# Formation energy and maximum zone-centre phonon frequency without LO shift of crystals that contain indium

For each of 8 crystals that contain indium, the table gives formation energy and maximum zone-centre phonon frequency without LO shift. These are PBEsol results obtained with the unnamed plane-wave code.

| crystal | formation energy (eV/atom) | max. phonon at Γ, no LO shift (cm⁻¹) |
|---|---|---|
| In7Au4Pd (P-43m) | -0.2004 | 160.3 |
| InCuAgPd (F-43m) | -0.1759 | 176.3 |
| In4CuAg (Cmme) | -0.0290 | 215.3 |
| ZnInAsTe (R3m) | -0.2884 | 226.1 |
| InPd7 (Fm-3m) | -0.2355 | 226.2 |
| GaIn4As2P3 (Imm2) | -0.2184 | 327.1 |
| Y2ScInN4 (Cm) | -1.3537 | 585.7 |
| NbInPb2O6 (Amm2) | -1.8257 | 731.4 |

As a tendency, formation energy is lower in crystals whose maximum zone-centre phonon frequency without LO shift is higher. One exception: In4CuAg, with maximum zone-centre phonon frequency without LO shift 215.3 cm⁻¹, has a formation energy of -0.0290 eV/atom, while In7Au4Pd, with maximum zone-centre phonon frequency without LO shift 160.3 cm⁻¹, has -0.2004 eV/atom. So In4CuAg has the higher maximum zone-centre phonon frequency without LO shift but its formation energy is higher. A further exception is GaIn4As2P3. Its maximum zone-centre phonon frequency without LO shift of 327.1 cm⁻¹ is higher than that of ZnInAsTe (226.1 cm⁻¹), but its formation energy of -0.2184 eV/atom is higher than the -0.2884 eV/atom of ZnInAsTe. Formation energy ranges from -1.8257 eV/atom for NbInPb2O6 to -0.0290 eV/atom for In4CuAg.